Results for crystals of space group I-43m: band gaps

Listed below are 6 crystals of space group I-43m together with their band gaps. These values were obtained from PBEsol calculations in the unnamed plane-wave code. The mean atomic mass is included for reference. It is determined by the formula, not by the calculations. Band gaps calculated with PBEsol are usually smaller than measured ones.

| crystal | mean atomic mass (u) | band gap (eV) |
|---|---|---|
| Tl3VSe4 | 122.50 | 1.52 |
| Ga15InAs16 | 73.73 | 0.33 |
| GeF4 | 29.72 | 5.68 |
| Zn3Sb4O6F6 | 47.01 | 2.85 |
| Na3SbSe4 | 63.33 | 1.15 |
| SiF4 | 20.82 | 7.96 |

The band gap ranges from 0.33 eV for Ga15InAs16 to 7.96 eV for SiF4. In general, crystals with a higher mean atomic mass have a smaller band gap, although the relation is not strict. The tendency is not followed by Tl3VSe4 and Ga15InAs16. Here Tl3VSe4 has the higher mean atomic mass, 122.50 u compared with 73.73 u, while its band gap of 1.52 eV is larger than the value of 0.33 eV for Ga15InAs16. The 3 crystals that contain fluorine have a mean band gap of 5.50 eV, compared with 1.00 eV for the remaining crystals.